I calculated the band gap and electron affinity of 9 films that contain nitrogen with TPSS, running VASP, and set out the values in the table below. The geometries come from an earlier relaxation with PBEsol.

```
crystal       crystal structure                    film  band gap (eV)  electron affinity (eV)
LuN(001)              rock salt                   7.0 Å           0.33                   2.826
Ga2InN3(100)             Cmc2_1                  14.9 Å           1.19                   4.812
GaN(10-10)                    –  8 Å, Ga at the surface           1.69                   3.912
TiSiN2O(010)                 Cc                   5.8 Å           2.04                   3.167
Si3N4(0001)              P6_3/m                   7.3 Å           2.06                   3.709
AlBN2(010)               Pmc2_1                  10.0 Å           2.16                   3.036
MgSiN2(100)              Pna2_1                  13.2 Å           2.40                   2.358
AlN(10-10)             wurtzite                  13.5 Å           2.87                   2.760
BN(11-20)              wurtzite                  12.7 Å           4.16                   2.501
```

No crystal in the table exceeds Ga2InN3(100) in electron affinity (4.812 eV), and none falls below MgSiN2(100) (2.358 eV). There is a tendency, though not a strict one, for the band gap to decrease as the electron affinity increases. A counterexample: Si3N4(0001) (electron affinity 3.709 eV, band gap 2.06 eV) and LuN(001) (electron affinity 2.826 eV, band gap 0.33 eV). The electron affinity of Si3N4(0001) is larger, yet its band gap is larger.